**Results for crystals that contain oxygen: band gap and mean nearest-neighbour distance**

The table below holds the band gap and mean nearest-neighbour distance of 11 crystals that contain oxygen, obtained from HISS calculations performed in the unnamed plane-wave code.

```
crystal,structure,band gap (eV),mean nearest-neighbour distance (Å)
Ba3TiTa2O9,P-3m1,0.0,2.1727
BaTi2PbO6,Pmm2,3.7,2.0058
BaTiO3,cubic perovskite,4.0,2.1456
Ba2HfTiO6,P4/mmm,4.1,2.1608
BaTiO3,P4mm,4.1,2.0656
Ba2CaTi4PbO12,Fmm2,4.2,2.0065
SnO2,rutile,4.4,2.0414
BaCaTi2O6,Pmm2,4.4,2.0130
BaTiO3,R3m,4.8,2.0355
HfO2,P4_2/nmc,7.1,2.0658
MgO,rock salt,7.9,2.0935
```

Knowing the band gap of a crystal in this table says little about its mean nearest-neighbour distance. The mean nearest-neighbour distance spans from 2.0058 Å for BaTi2PbO6 to 2.1727 Å for Ba3TiTa2O9.